### C-axis thermal expansion coefficient at 300 K, elastic constant C33 and elastic constant C44 of crystals of space group P-3m1

Below are 15 crystals of space group P-3m1. Their c-axis thermal expansion coefficient at 300 K, elastic constant C33 and elastic constant C44 were calculated using PET-OMAD-S as implemented in UPET 0.3.1.

| crystal | c-axis thermal expansion coefficient at 300 K (×10⁻⁶/K) | C33 (GPa) | C44 (GPa) |
|---|---|---|---|
| Mg3Bi2 | 36 | 62.3 | 15.45 |
| SrMg2Sb2 | 32 | 61.1 | 29.02 |
| CaZn2As2 | 29 | 100.1 | 26.88 |
| Mg3Sb2 | 29 | 75.1 | 17.83 |
| CaMg2Bi2 | 27 | 61.6 | 25.98 |
| CaMg2N2 | 20 | 170.2 | 95.75 |
| Mg3As2 | 19 | 86.0 | 26.21 |
| Mg2SnS3 | 18 | 126.2 | 48.98 |
| Ga3Ni2 | 13 | 268.6 | 58.48 |
| La2SO2 | 11 | 149.8 | 35.13 |
| CaZn2P2 | 11 | 113.3 | 36.99 |
| Hf2TiC2N | 5 | 457.1 | 195.48 |
| BaCd2P2 | 4 | 86.9 | 30.95 |
| Si3Ge | -4 | 181.4 | 40.21 |
| InAuPd2 | -6 | 267.1 | 51.87 |

- The largest c-axis thermal expansion coefficient at 300 K belongs to Mg3Bi2 (36 ×10⁻⁶/K), the smallest c-axis thermal expansion coefficient at 300 K to InAuPd2 (-6 ×10⁻⁶/K).
- Crystals with a higher elastic constant C33 tend to have a smaller c-axis thermal expansion coefficient at 300 K.
- The tendency does not hold for CaMg2N2 against BaCd2P2: the elastic constant C33 is higher for CaMg2N2 (170.2 GPa against 86.9 GPa), whereas its c-axis thermal expansion coefficient at 300 K is larger (20 ×10⁻⁶/K against 4 ×10⁻⁶/K).
- The 7 crystals that contain magnesium have a mean c-axis thermal expansion coefficient at 300 K of 26 ×10⁻⁶/K, against 8 ×10⁻⁶/K for the rest.
- Although their elastic constants C33 are close, at 268.6 GPa for Ga3Ni2 and 267.1 GPa for InAuPd2, the c-axis thermal expansion coefficients at 300 K differ clearly: 13 ×10⁻⁶/K against -6 ×10⁻⁶/K.